This table gives calculated effective electron mass and band gap of 9 crystals of space group P6_3/mmc. The calculations were done with r2SCAN+D3(BJ) in the unnamed plane-wave code.

| crystal | electron mass (mₑ) | band gap (eV) |
|---|---|---|
| WS2 | 0.5 | 1.12 |
| MoS2 | 0.6 | 1.00 |
| InTe | 0.3 | 0.71 |
| WSe2 | 0.5 | 1.12 |
| SrTiO3 | 0.7 | 2.25 |
| GaCuO2 | 0.5 | 1.36 |
| LiTaO2 | 1.6 | 2.14 |
| NaTaO2 | 1.1 | 1.88 |
| InSe | 0.1 | 0.87 |

Crystals with larger band gaps mostly have larger effective electron masses as well. The trend does not always hold. GaCuO2 has a larger band gap than MoS2 (1.36 eV against 1.00 eV), yet its effective electron mass is smaller: 0.5 mₑ compared with 0.6 mₑ. No crystal in the table exceeds the band gap of SrTiO3, 2.25 eV, and none falls below that of InTe, 0.71 eV. Splitting the table by whether the crystals contain oxygen gives a mean band gap of 1.91 eV for those 4 and 0.96 eV for the others.